We calculate the band gaps of 7 crystals of space group I2_12_12_1 that contain phosphorus with HSE06, using the unnamed plane-wave code, and collect the values in the table below. Before these calculations, we relax all crystal structures with r2SCAN. The calculations do not produce the mean atomic mass. It comes directly from the chemical formula.

<table>
<tr><th>crystal</th><th>mean atomic mass (u)</th><th>band gap (eV)</th></tr>
<tr><td>ZnGeAsP</td><td>61</td><td>1.66</td></tr>
<tr><td>MgSnAsP</td><td>62</td><td>1.67</td></tr>
<tr><td>MgPbAsP</td><td>84</td><td>0.76</td></tr>
<tr><td>CdSnAsP</td><td>84</td><td>0.70</td></tr>
<tr><td>MgSiAsP</td><td>40</td><td>1.89</td></tr>
<tr><td>MgGeAsP</td><td>51</td><td>1.96</td></tr>
<tr><td>ZnSnAsP</td><td>72</td><td>1.15</td></tr>
</table>

The band gap ranges from 0.70 eV for CdSnAsP to 1.96 eV for MgGeAsP. Where the band gap is larger, the mean atomic mass is mostly lower. Counter to this tendency, the mean atomic mass of MgSnAsP (62 u) is higher than that of ZnGeAsP (61 u), even though the band gap of MgSnAsP is larger (1.67 eV vs 1.66 eV). With only one element exchanged down its group, the band gap changes direction along the way: MgSiAsP 1.89 eV, MgGeAsP 1.96 eV, MgSnAsP 1.67 eV, MgPbAsP 0.76 eV.

These results do not establish that every crystal listed can be synthesised. Some are known only as calculated structures.